### Crystals of space group Cmcm: mean nearest-neighbour distance, formation energy and density

Given below are mean nearest-neighbour distance, formation energy and density of 9 crystals of space group Cmcm, as calculated with MACE-MPA-0 using MACE. The mean atomic mass is given by the chemical formula alone and was not calculated.

```
crystal  mean nearest-neighbour distance (Å)  formation energy (eV/atom)  density (g/cm³)  mean atomic mass (u)
MgSO4                                  1.572                       -2.13             2.90                  20.1
SrBeO2                                 1.914                       -2.79             4.66                  32.2
HgIrO3                                 2.099                       -0.64            10.51                  88.2
SrRuO3                                 2.132                       -1.89             6.28                  47.3
La3TaO7                                2.172                       -3.56             7.03                  64.5
SrZnSO                                 2.262                       -1.85             4.61                  50.3
Ni2AuSn                                2.617                       -0.11            12.12                 108.3
HfGe                                   2.697                       -0.66            11.33                 125.6
CsSnI3                                 3.368                       -1.10             4.40                 126.5
```

Where the mean atomic mass is higher, the formation energy is usually higher as well. Against this trend, the formation energy of La3TaO7 (-3.56 eV/atom) is lower than that of MgSO4 (-2.13 eV/atom), even though the mean atomic mass of La3TaO7 (64.5 u) is higher than that of MgSO4 (20.1 u).